Below are 13 point defects in crystals that contain magnesium with their distance to the site's neighbours and maximum atomic spin moment. All values were calculated with PBE using VASP 6.6.1.

```
crystal    crystal structure                                                                defect  mean distance to neighbours (Å)  max. spin moment of an atom (μB)
MgTe                wurtzite  Bi-doped, −0.5% biaxial strain in the (0001) plane, cell of 36 atoms                            2.892                               0.3
Mg3Se2S                I-4m2                                                                10% Sb                            2.788                               0.3
BaMgCl2F2                 Cm                                            Se-doped, cell of 24 atoms                            2.630                               0.4
MgO                     R-3m    P-doped, −2.4% biaxial strain in the (111) plane, cell of 32 atoms                            2.300                               0.3
Mg2GeO4                P-3m1                                             P-doped, cell of 28 atoms                            2.212                               0.3
MgZnGe2O6                 R3                                            Li-doped, cell of 40 atoms                            2.178                               0.1
Mg2GeSnN4                 Pc                                                               6.25% C                            2.153                               0.3
Mg5ZnO6                 C2/m                                             N-doped, cell of 24 atoms                            2.143                               0.4
Mg2ZnCdO4                 Pm                                            Cu-doped, cell of 32 atoms                            2.006                               0.6
MgZnO2                  P3m1                                                               4.17% N                            1.995                               0.4
MgZnSn2O6                 R3                                            Al-doped, cell of 40 atoms                            1.963                               0.1
NaMgBO3                 C2/c                                            Si-doped, cell of 36 atoms                            1.628                               0.2
Mg2B2O5                  P-1                                                                  5% N                            1.411                               0.6
```

Maximum atomic spin moment does not follow distance to the site's neighbours in any clear way across these crystals. The largest distance to the site's neighbours in the table belongs to Bi-doped MgTe (2.892 Å), the smallest to Mg2B2O5 with 5% N (1.411 Å). Compare MgZnO2 with 4.17% N and Al-doped MgZnSn2O6: distance to the site's neighbours 1.995 Å and 1.963 Å, maximum atomic spin moment 0.4 μB and 0.1 μB. Similar in one, clearly apart in the other.